Volume per atom, band gap and lattice parameter c of crystals of space group C2/m that contain iodine

The calculations used PBE+D3(BJ) in GPAW and cover 9 crystals of space group C2/m that contain iodine. For each, the table gives the volume per atom, band gap and lattice parameter c.

```
crystal      volume per atom (Å³)  band gap (eV)    c (Å)
Sc2Bi2As3I3                  29.0            0.0   7.5631
YCI                          23.8            0.0  10.3526
CaMg2I6                      35.4            3.5  10.0687
AlCuI4                       30.5            0.4   6.9206
YI3                          41.7            2.5   7.3847
Bi4AsTe4I                    32.8            0.0   7.6097
NbBiI8                       38.8            0.2   9.4291
CaCdI4                       37.5            2.3   7.5159
GaCuI4                       30.7            0.0   6.9274
```

Separating the 3 crystals that contain bismuth from the rest gives mean band gap values of 0.1 eV and 1.4 eV, respectively. Crystals with a larger band gap tend to have a larger volume per atom as well. The tendency does not hold for CaMg2I6 and NbBiI8. Although CaMg2I6 has a larger band gap, 3.5 eV compared with 0.2 eV, its volume per atom of 35.4 Å³ is smaller than the 38.8 Å³ of NbBiI8. With PBE+D3(BJ), calculated band gaps usually fall below measured values.